Listed are 7 crystals of space group P3m1 that contain phosphorus with their density, lattice parameter a and lattice thermal conductivity at 300 K, all calculated with r2SCAN as implemented in VASP.

```
crystal     density (g/cm³)   a (Å)  lattice thermal conductivity at 300 K (W/(m K))
BaMg2AsP              3.728  4.4210                                                6
SrMg2AsP              3.340  4.3524                                                7
CaMg2AsP              2.885  4.2865                                                6
In2AsP                5.147  4.2367                                               39
AlGa2Sb2P             4.665  4.1927                                               23
AlGa2As2P             4.379  3.9590                                               38
Al3Ga3AsP5            3.465  3.8756                                               48
```

A larger lattice parameter a generally goes with a lower lattice thermal conductivity at 300 K across these crystals. SrMg2AsP and CaMg2AsP go against this tendency: SrMg2AsP has the larger lattice parameter a (4.3524 Å against 4.2865 Å), yet its lattice thermal conductivity at 300 K is higher (7 W/(m K) against 6 W/(m K)).